For 12 films with (100) faces, the table lists net spin moment per atom and work function. These are calculated values, obtained with PBE in Quantum ESPRESSO.

```
crystal        crystal structure                    film  net moment per atom (μB)  work function (eV)
Fe3Co2Pd(100)               Cmmm                   4.0 Å                     2.205               4.635
Fe3Ni2(100)                 C2/m                  11.6 Å                     1.890               4.603
FeNi4(100)                  C2/m                  10.8 Å                     1.095               4.798
FePd3(100)                  Pmmn                   4.4 Å                     1.070               4.968
CoCu(100)                   C2/m                   8.2 Å                     0.869               4.857
CaMnSi(100)               P4/nmm                   7.9 Å                     0.709               3.303
YMnAs2(100)               P4/nmm                   3.9 Å                     0.566               4.081
NiPd(100)                   C2/m                   8.7 Å                     0.566               5.053
V2SeO3(100)                    –  9 Å, Se at the surface                     0.349               5.176
NbVO4(100)                  Imm2                   6.0 Å                     0.333               4.257
VO2(100)                  rutile                   9.2 Å                     0.333               5.799
TiTaO4(100)                I-4m2                   5.9 Å                     0.045               3.459
```

The work function is largest for VO2(100), at 5.799 eV, and smallest for CaMnSi(100), at 3.303 eV. I can't see any clear relation between net spin moment per atom and work function in this table. The 3 crystals that contain vanadium have a mean work function of 5.077 eV, compared with 4.417 eV for the rest.